Below, 7 crystals of space group P3m1 that contain nitrogen are listed together with their mean nearest-neighbour distance, density and formation energy, which were obtained from MACE-MPA-0 calculations in MACE. The mean atomic mass in the table is not a result of the calculations but follows from the formula.

\begin{tabular}{lrrrr}
\hline
crystal & mean atomic mass (u) & mean nearest-neighbour distance (Å) & density (g/cm³) & formation energy (eV/atom) \\
\hline
AlBN2 & 16.45 & 1.64 & 3.30 & -0.975 \\
Al2GaB3N6 & 20.01 & 1.66 & 3.94 & -0.797 \\
MgVN2 & 25.82 & 2.00 & 4.08 & -0.851 \\
ScAl4InN6 & 29.31 & 1.94 & 4.02 & -1.169 \\
ScGa4BN6 & 34.89 & 1.87 & 5.19 & -0.591 \\
Al3Ga2InN6 & 34.94 & 1.94 & 4.91 & -0.855 \\
YGa2In3N6 & 54.74 & 2.29 & 7.42 & -0.090 \\
\hline
\end{tabular}

The mean nearest-neighbour distance ranges from 1.64 Å for AlBN2 to 2.29 Å for YGa2In3N6. Crystals with a larger mean nearest-neighbour distance tend to have a higher mean atomic mass as well. An exception is found in MgVN2 and ScGa4BN6: the mean nearest-neighbour distance of MgVN2 is larger (2.00 Å against 1.87 Å), yet its mean atomic mass is lower (25.82 u against 34.89 u).